**Crystals that contain silicon: volume per atom, minimum direct gap and density**

Below are volume per atom, minimum direct gap and density for 14 crystals that contain silicon. These are calculated values, obtained with r2SCAN in GPAW. Mean atomic masses are given from the formula and are not calculation results.

| crystal | structure | volume per atom (Å³) | minimum direct gap (eV) | mean atomic mass (u) | density (g/cm³) |
|---|---|---|---|---|---|
| Si4GeSn3 | P-43m | 25.7 | 0.694 | 68 | 4.375 |
| Si3Ge5Sn2 | Imm2 | 24.0 | 0.612 | 68 | 4.735 |
| Si4Ge3Sn | Pmm2 | 22.8 | 0.638 | 56 | 4.089 |
| Si4Ge5Sn | I-4 | 22.7 | 1.471 | 59 | 4.354 |
| Si3As4 | P-43m | 21.7 | 0.761 | 55 | 4.206 |
| Si2Ge | Imm2 | 21.0 | 1.275 | 43 | 3.391 |
| HfSiS4 | I4_1/amd | 20.9 | 2.206 | 56 | 4.433 |
| ZnAg2SiS4 | I-42m | 20.8 | 1.758 | 55 | 4.365 |
| Zn2SiGeP4 | Pc | 19.4 | 1.619 | 44 | 3.802 |
| BSi2As | I-42d | 16.3 | 0.283 | 35 | 3.619 |
| SiGeO4 | I-4 | 15.3 | 5.567 | 27 | 2.985 |
| SiO2 | P6_222 | 13.9 | 6.461 | 20 | 2.400 |
| SiCO4 | F-43m | 13.4 | 6.304 | 17 | 2.156 |
| Zr2HfSiO8 | Immm | 11.4 | 3.132 | 43 | 6.255 |

- Of all crystals listed, Si4GeSn3 has the largest volume per atom (25.7 Å³) and Zr2HfSiO8 the smallest (11.4 Å³).
- The mean atomic mass and the volume per atom tend to increase together in this table.
- Zr2HfSiO8 and SiGeO4 go against this tendency. Zr2HfSiO8 has the higher mean atomic mass of the two (43 u against 27 u). Yet its volume per atom is smaller: 11.4 Å³ against 15.3 Å³.
- Another case is HfSiS4 compared with Si3As4. HfSiS4 has the higher mean atomic mass of the two, 56 u, while Si3As4 has 55 u. However, the volume per atom of HfSiS4 is 20.9 Å³, which is smaller than the value for Si3As4, 21.7 Å³.